All 8 point defects in crystals that contain barium in the table were run with PBEsol in GPAW, and the columns give outward shift of the neighbours, density of states near the Fermi level and maximum shift of a host atom.

\begin{tabular}{lrrrrr}
\hline
crystal & crystal structure & defect & mean outward shift of neighbours (Å) & DOS within 0.4 eV of the Fermi level (states/eV per atom) & max. shift of a host atom (Å) \\
\hline
BaSrSi4 & I-4m2 & Sr vacancy, cell of 29 atoms & 0.0 & 0.37 & 0.1 \\
BaAl4 & I4/mmm & Ba vacancy, cell of 24 atoms & 0.0 & 0.32 & 0.1 \\
Ba3Al2Si2 & Immm & Si vacancy, cell of 34 atoms & 0.0 & 0.61 & 0.1 \\
BaAl9Fe2 & P6/mmm & Fe vacancy, cell of 23 atoms & 0.0 & 0.42 & 0.1 \\
BaAlGe & P-6m2 & Al vacancy, cell of 23 atoms & -0.1 & 0.55 & 0.1 \\
Ba2SiGe & Amm2 & Ba vacancy (next to 8 Ba, 4 Ge and 3 Si), cell of 27 atoms & 0.0 & 0.44 & 0.2 \\
KBaNa4 & P-6m2 & Ba vacancy, cell of 35 atoms & 0.0 & 0.72 & 0.3 \\
Ba5Ge3 & P4/ncc & Ge vacancy (next to 1 Ge), cell of 31 atoms & -0.1 & 0.65 & 0.3 \\
\hline
\end{tabular}

Mostly, the crystals with a larger maximum shift of a host atom also show a higher density of states near the Fermi level. The Ba vacancy in Ba2SiGe goes against this: its maximum shift of a host atom is larger than that of the Si vacancy in Ba3Al2Si2 (0.2 Å against 0.1 Å), yet its density of states near the Fermi level is lower, 0.44 states/eV per atom against 0.61 states/eV per atom. Of all entries, the Ba vacancy in KBaNa4 shows the highest density of states near the Fermi level, 0.72 states/eV per atom, and the Ba vacancy in BaAl4 the lowest, 0.32 states/eV per atom.